Mean nearest-neighbour distance and band gap of crystals that contain indium

For each of 12 crystals that contain indium, the table shows the mean nearest-neighbour distance and band gap. These figures were computed with LDA, using CP2K 2026.2.

| crystal | mean nearest-neighbour distance (Å) | band gap (eV) |
|---|---|---|
| Al2InP2N (P3m1) | 2.149 | 0.0 |
| AlGaIn2N4 (Pm) | 1.953 | 0.8 |
| InSe (P6_3/mmc) | 2.628 | 0.3 |
| AlIn3N4 (Pm-3m) | 2.260 | 0.7 |
| Ga2InAs2P (Imm2) | 2.402 | 0.4 |
| Sc2InN3 (P3m1) | 2.081 | 1.8 |
| Al2In2AsP3 (P3m1) | 2.432 | 1.3 |
| Al3InN4 (P-43m) | 1.923 | 2.8 |
| GaInTeSe2 (R3m) | 2.700 | 0.0 |
| Sc2GaInO6 (P-6m2) | 2.017 | 2.4 |
| In2CuAg (Pmm2) | 2.770 | 0.0 |
| GaIn2Sb3 (Imm2) | 2.684 | 0.0 |

As a rule here, the mean nearest-neighbour distance is smaller in crystals whose band gap is larger. Not every crystal fits. Al2In2AsP3 has the larger band gap (1.3 eV, against 0.0 eV for Al2InP2N) but the larger mean nearest-neighbour distance (2.432 Å, against 2.149 Å).